Crystals of three elements and their minimum direct gaps

For 18 crystals of three elements, the minimum direct gaps given below were obtained from SCAN calculations carried out in VASP 6.6.1. The crystal structures used here had previously been relaxed with r2SCAN+D3(BJ). The mean atomic mass is included for reference. It is derived from the formula rather than from the calculations.

```
crystal   structure  mean atomic mass (u)  minimum direct gap (eV)
MgAl2H8       P-3m1                     8                      5.5
MgGeO3          R-3                    29                      4.9
GaB5N6        P-62m                    17                      4.4
MgGeO3         P4mm                    29                      3.3
MoSeS        P6_3mc                    69                      1.6
MoTeS           R3m                    85                      1.5
W2Se3S         C2/m                   106                      1.5
MgSn5O6          Cm                    59                      1.5
W2MoS6           Cm                    73                      1.2
W4Te3Se5         Cm                   126                      1.1
Sn4Se7S          Cm                    88                      1.0
In2SeS           Pm                    85                      0.9
AlB7P8         Pmm2                    22                      0.8
Pt4Se5S3       P3m1                   106                      0.8
PtSeS          P3m1                   102                      0.8
GeSn2Se6       C2/m                    87                      0.5
In2TeSe        P3m1                   109                      0.4
Bi3SbTe6         Pm                   151                      0.4
```

- Averaged over the 4 crystals that contain magnesium, the minimum direct gap is 3.8 eV. For the remaining crystals the mean is 1.2 eV.
- A higher mean atomic mass is, for most entries, accompanied by a smaller minimum direct gap.
- This does not apply to every pair. W2Se3S has a higher mean atomic mass than AlB7P8 (106 u and 22 u) and nevertheless a larger minimum direct gap (1.5 eV and 0.8 eV).
- W4Te3Se5 and GeSn2Se6 form another such case. With 126 u, W4Te3Se5 has a higher mean atomic mass than GeSn2Se6 with 87 u, but its minimum direct gap is larger, at 1.1 eV against 0.5 eV.